### Calculated minimum direct gap and effective electron mass of crystals that contain molybdenum

For 16 crystals that contain molybdenum, the table gives the minimum direct gap and effective electron mass as calculated with GLLB-SC in GPAW. The calculations start from structures relaxed earlier with rev-vdW-DF2. The mean atomic mass comes from the formula, not from the calculations.

| crystal | structure | mean atomic mass (u) | minimum direct gap (eV) | electron mass (mₑ) |
|---|---|---|---|---|
| W3MoTe3Se5 | P3m1 | 119 | 0.802 | 0.468 |
| MoTe2 | P6_3/mmc | 117 | 1.372 | 0.488 |
| WMo3Te5Se3 | P3m1 | 112 | 0.730 | 0.445 |
| Mo2Te3Se | P-6m2 | 109 | 0.705 | 0.670 |
| W2Mo2Te5S3 | Pm | 108 | 0.386 | 0.545 |
| Mo2Te3S | P3m1 | 101 | 0.645 | 0.772 |
| MoTeSe | P-3m1 | 101 | 1.442 | 0.595 |
| MoTeSe | P6_3mc | 101 | 1.538 | 0.541 |
| WMoSe4 | P-6m2 | 99 | 1.646 | 0.553 |
| MoSe2 | R3m | 85 | 1.862 | 0.614 |
| MoSe2 | P6_3/mmc | 85 | 1.803 | 0.575 |
| Mo2SeS3 | P3m1 | 61 | 1.553 | 0.628 |
| MoS2 | R3m | 53 | 2.097 | 0.674 |
| MoS2 | P6_3/mmc | 53 | 2.034 | 0.637 |
| MoSiN2Cl4 | Amm2 | 37 | 3.237 | 1.515 |
| MoO3 | Pnma | 36 | 4.123 | 1.094 |

The minimum direct gap ranges from 0.386 eV for W2Mo2Te5S3 to 4.123 eV for MoO3. Crystals with a higher mean atomic mass tend to have a smaller minimum direct gap.

An exception is W3MoTe3Se5: its mean atomic mass is higher than that of W2Mo2Te5S3 (119 u against 108 u), yet its minimum direct gap is larger (0.802 eV against 0.386 eV). MoTe2 and Mo2Te3S form another exception. Although the mean atomic mass of MoTe2 is higher (117 u against 101 u), its minimum direct gap is larger (1.372 eV against 0.645 eV). Among the crystals, 8 contain tellurium. Their mean minimum direct gap is 0.953 eV, that of the others 2.294 eV. The minimum direct gap decreases at each step of the series MoS2 (P6_3/mmc) 2.034 eV, MoSe2 (P6_3/mmc) 1.803 eV, MoTe2 1.372 eV, where a single element moves down its group.